Using CP2K at the LDA level, the work function, density of states near the Fermi level and mean nearest-neighbour distance were obtained for 8 sheets that contain tellurium. They are listed below.

| crystal | form | work function (eV) | DOS within 0.2 eV of the Fermi level (states/eV per atom) | mean nearest-neighbour distance (Å) |
|---|---|---|---|---|
| ScGaGeTe4 | single layer | 5.316 | 0.36 | 2.76 |
| In2GeTe4 | single layer | 5.299 | 0.24 | 2.87 |
| LaYTe6 | 2 layers | 5.229 | 0.27 | 3.12 |
| ZrTe2 | 2 layers | 5.138 | 0.29 | 2.86 |
| Cr3Te4 | single layer | 5.127 | 0.50 | 2.69 |
| TiTe2 | parallel, Te over a deeper Te | 5.119 | 0.44 | 2.73 |
| TiTeSe | turned 180°, Se over Te | 5.071 | 0.40 | 2.58 |
| SiTe2 | 5 layers | 5.048 | 0.45 | 2.70 |

Crystals with a larger mean nearest-neighbour distance mostly have a lower density of states near the Fermi level. The tendency does not hold for SiTe2 and TiTeSe. Although SiTe2 has the larger mean nearest-neighbour distance of the two (2.70 Å, 2.58 Å), its density of states near the Fermi level of 0.45 states/eV per atom is higher than the 0.40 states/eV per atom of TiTeSe. The largest mean nearest-neighbour distance belongs to LaYTe6 (3.12 Å) and the smallest to TiTeSe (2.58 Å).